We report the effective hole mass, mean nearest-neighbour distance and effective electron mass of 12 single layers, calculated at the PBE+D3(BJ) level with Quantum ESPRESSO.

| crystal | hole mass (mₑ) | mean nearest-neighbour distance (Å) | electron mass (mₑ) |
|---|---|---|---|
| Ge2CO2 | 0.7 | 1.847 | 0.332 |
| Al2Cu2Bi2S3Cl8 | 0.3 | 2.234 | 0.584 |
| As2S3 | 1.1 | 2.285 | 1.501 |
| GaInS2 | 3.9 | 2.443 | 0.222 |
| SnSe2 | 0.4 | 2.729 | 0.326 |
| In2TeSe | 0.2 | 2.753 | 0.175 |
| Sb2TeSeS | 0.4 | 2.824 | 0.137 |
| HgPbTe2 | 0.1 | 2.906 | 0.067 |
| BiSbTe2S | 0.3 | 2.962 | 0.099 |
| Bi2Te2S | 0.3 | 2.971 | 0.096 |
| Bi2Te3 | 0.6 | 3.095 | 0.093 |
| PbI2 | 1.1 | 3.243 | 0.271 |

Across the table, the effective electron mass spans from 0.067 mₑ in HgPbTe2 up to 1.501 mₑ in As2S3. The effective electron mass and the mean nearest-neighbour distance broadly move in opposite directions: where the former is larger, the latter is usually smaller. Comparing PbI2 with HgPbTe2 illustrates a departure from the trend. With an effective electron mass of 0.271 mₑ against 0.067 mₑ, PbI2 might be expected to follow the pattern, yet its mean nearest-neighbour distance of 3.243 Å is larger than the 2.906 Å found for HgPbTe2.